In this example, UPET 0.3.1 and PET-OMat-S were used to calculate the Poisson's ratio, Young's modulus and transverse speed of sound for 8 crystals that contain zirconium, and the results are collected in the table below.

```
crystal   structure  Poisson's ratio  Young's modulus (GPa)  transverse speed of sound (km/s)
ZrTa3Si4       Pmmm            0.309                  176.8                               2.7
ScZr2V         Pmm2            0.363                   56.1                               1.9
ZrO2       I4_1/amd            0.384                  120.3                               3.0
Zr5CrN6        Pmmm            0.271                  316.3                               4.2
Zr2NbWC4       C2/m            0.230                  427.7                               4.4
Zr3HfMn8       P3m1            0.389                   95.2                               2.0
Li5Zr2         R-3m            0.298                   32.5                               2.2
Zr2TeSe        Amm2            0.251                  143.5                               2.8
```

Next, compare Young's modulus and transverse speed of sound. In this table, a higher Young's modulus usually goes along with a higher transverse speed of sound. Looking closely, ZrTa3Si4 and ZrO2 do not fit the pattern. The Young's modulus is 176.8 GPa for ZrTa3Si4 and 120.3 GPa for ZrO2, while the transverse speed of sound is 2.7 km/s for ZrTa3Si4 and 3.0 km/s for ZrO2, so the transverse speed of sound of ZrTa3Si4 is lower. A quick scan shows that the Young's modulus ranges from 32.5 GPa for Li5Zr2 up to 427.7 GPa for Zr2NbWC4.